For 7 crystals of two elements, we calculated the density and mean nearest-neighbour distance with r2SCAN, running the unnamed code. Here is what came out.

| crystal | structure | density (g/cm³) | mean nearest-neighbour distance (Å) |
|---|---|---|---|
| ThBi3 | Cu3Au type | 11.73 | 3.5032 |
| SrMg3 | Fm-3m | 2.35 | 3.3272 |
| BaSn5 | P6/mmm | 6.34 | 3.3069 |
| LaPd3 | Cu3Au type | 10.26 | 2.9706 |
| AgW2 | Cmmm | 16.35 | 2.6887 |
| ScS | NiAs type | 3.55 | 2.6251 |
| In2Se3 | C2/m | 5.63 | 2.6214 |

The mean nearest-neighbour distance is largest for ThBi3 and smallest for In2Se3, with values of 3.5032 Å and 2.6214 Å. The density and the mean nearest-neighbour distance don't seem to be connected in any clear way here.